Results for crystals that contain tin: elastic constant C11, elastic constant C13 and elastic constant C12

For 13 crystals that contain tin, the elastic constant C11, elastic constant C13 and elastic constant C12 were calculated with PET-OMat-S in UPET and are given below.

```
crystal     structure  C11 (GPa)  C13 (GPa)  C12 (GPa)
Co7Pd2Sn3        P3m1      217.6     103.57        136
ZrHfNi2Sn2        R3m      216.0      77.48         69
Ti2SnB       P6_3/mmc      214.4      53.82         82
HfTi5Sn4         P4/m      172.7      71.38         81
NiCuSn2O6          R3      149.3      92.12        241
MnAl2FeSn2      P-4m2      144.9      34.31         56
Si6Ge5Sn         P3m1      133.5      31.38         36
Si2Ge7Sn          R3m      114.7      24.59         30
HfSiSn2O8         I-4      112.1     127.17        394
MgSnTeC           R3m       94.4      25.56         32
CdSnSbN          P3m1       80.8      28.89         30
VSn3S8           R-3m       66.1      19.49         21
AuSnBi           P3m1       55.8      39.21         33
```

The elastic constant C11 ranges from 55.8 GPa for AuSnBi to 217.6 GPa for Co7Pd2Sn3. The elastic constant C12 follows the elastic constant C11 in most cases: a higher elastic constant C11, a higher elastic constant C12. ZrHfNi2Sn2 has a higher elastic constant C11 than HfSiSn2O8, 216.0 GPa against 112.1 GPa, but a lower elastic constant C12, 69 GPa against 394 GPa. This runs against the trend. Si2Ge7Sn versus AuSnBi is a further counterexample: the elastic constant C11 is higher for Si2Ge7Sn (114.7 GPa against 55.8 GPa), whereas the elastic constant C12 is lower for Si2Ge7Sn (30 GPa against 33 GPa).